Calculations with r2SCAN+rVV10 in VASP 6.6.1 yield the maximum atomic spin moments for 14 crystals that contain nickel. These values make up the table. A separate relaxation with PBEsol supplied the crystal structures. Unlike the other columns, the mean atomic mass requires no calculation beyond the formula.

| crystal | max. spin moment of an atom (μB) | mean atomic mass (u) |
|---|---|---|
| NiCuPt (P3m1) | 0.83 | 105.8 |
| NiAg (Cmmm) | 0.51 | 83.3 |
| MnNi6Pt (Fm-3m) | 3.74 | 75.3 |
| Ni4Rh (Immm) | 0.83 | 67.5 |
| FeCoNi5Pd (P4/mmm) | 3.26 | 64.3 |
| LaMg2Ni9 (R-3m) | 0.41 | 59.6 |
| CoNi (Fd-3m) | 1.88 | 58.8 |
| TiCoNiCu (P4mm) | 1.26 | 57.3 |
| MnNi (Amm2) | 3.24 | 56.8 |
| NdNiO3 (cubic perovskite) | 2.76 | 50.2 |
| NiAgO2 (P6_3/mmc) | 0.97 | 49.6 |
| FeNiB (Ima2) | 2.45 | 41.8 |
| Fe3NiB2 (Fmm2) | 2.51 | 41.3 |
| NiHO2 (Cmcm) | 0.76 | 22.9 |

In these data, the maximum atomic spin moment and the mean atomic mass appear unrelated.